**Surface energy and mean nearest-neighbour distance of films with (010) faces**

This entry covers 12 films with (010) faces. Their surface energy and mean nearest-neighbour distance come from SevenNet-l3i5 calculations run in SevenNet.

| crystal | crystal structure | film | surface energy (J/m²) | mean nearest-neighbour distance (Å) |
|---|---|---|---|---|
| ZrTa(010) | Cmmm | 14.3 Å | 1.079 | 2.8788 |
| NbVO5(010) | Cm | 7.5 Å | 0.389 | 1.7576 |
| Ti2GaSi(010) | Pmc2_1 | 10.2 Å | 1.897 | 2.5563 |
| CuSbSe2(010) | Pnma | 6.1 Å | 0.198 | 2.4376 |
| GaAlN2(010) | Cm | 4.7 Å | 1.966 | 1.8577 |
| Pt2SiGe(010) | P2_1/m | 7.3 Å | 1.054 | 2.4327 |
| Mg2ZnO3(010) | Immm | 4.3 Å | 0.770 | 2.1294 |
| FeCoB2(010) | Pmc2_1 | 3.9 Å | 2.728 | 1.8889 |
| NiPdSi2(010) | Pmc2_1 | 17.5 Å | 1.826 | 2.3428 |
| CoNiSiGe(010) | Pmc2_1 | 5.8 Å | 1.610 | 2.2429 |
| NbW(010) | Cmme | 4.6 Å | 2.865 | 2.7000 |
| CrNiTe2(010) | Imm2 | 11.4 Å | 0.661 | 2.6335 |

Of all the crystals listed, NbW(010) comes out with the highest surface energy (2.865 J/m²), while CuSbSe2(010) has the lowest (0.198 J/m²). Knowing the surface energy of a crystal in this table tells you little about its mean nearest-neighbour distance.